For 7 crystals of space group R3m, we calculate the minimum direct gaps with rVV10, running the calculations in Quantum ESPRESSO, and collect the results in the table below. The structures come from an earlier relaxation with rev-vdW-DF2. The mean atomic mass is simple arithmetic on the formula, not an output of the calculations. Such calculations cannot tell whether all of these crystals can be made. A few of them exist only on paper.

```
crystal     mean atomic mass (u)  minimum direct gap (eV)
GeBiSbTe4                  130.5                    0.333
ZnSnSeS                     73.8                    0.866
BN                          12.4                    4.694
GeSe                        75.8                    0.452
SnBiSbTe4                  137.1                    0.199
GeSb2Te3Se                 111.1                    0.426
SnPb4TeSe4                 139.1                    0.209
```

BN has the largest minimum direct gap in the table, 4.694 eV, while SnBiSbTe4 has the smallest, 0.199 eV. Sort the crystals by minimum direct gap, and their mean atomic masses mostly run the other way. Compare SnPb4TeSe4 with SnBiSbTe4. The minimum direct gap is larger for SnPb4TeSe4, 0.209 eV against 0.199 eV, and still the mean atomic mass of SnPb4TeSe4 is higher: 139.1 u against 137.1 u.